## Status of the minimum direct gap and effective electron mass calculations for crystals that contain selenium

In this round I calculated minimum direct gap and effective electron mass for 6 crystals that contain selenium using CP2K with optB88-vdW, and I list the values here. For the structures I used geometries previously relaxed with rev-vdW-DF2. Calculations of this kind do not show whether all of these crystals can be made, and some of them exist only on paper.

\begin{tabular}{lrr}
\hline
crystal & minimum direct gap (eV) & electron mass (mₑ) \\
\hline
SnSe (Pnma) & 0.74 & 0.150 \\
Sn2SeS3 (P3m1) & 1.04 & 0.346 \\
W2Mo2Te5Se3 (P3m1) & 0.37 & 0.473 \\
W3MoSe7S (P3m1) & 1.14 & 0.545 \\
ZrSn4Se2S8 (P3m1) & 1.02 & 0.576 \\
Zr2SeS3 (P3m1) & 0.96 & 0.699 \\
\hline
\end{tabular}

The values of effective electron mass do not follow the minimum direct gap in any obvious way. The 3 crystals that contain tin have a mean effective electron mass of 0.357 mₑ, while the others average 0.572 mₑ. Of the crystals in the table, Zr2SeS3 has the largest effective electron mass (0.699 mₑ) and SnSe the smallest effective electron mass (0.150 mₑ).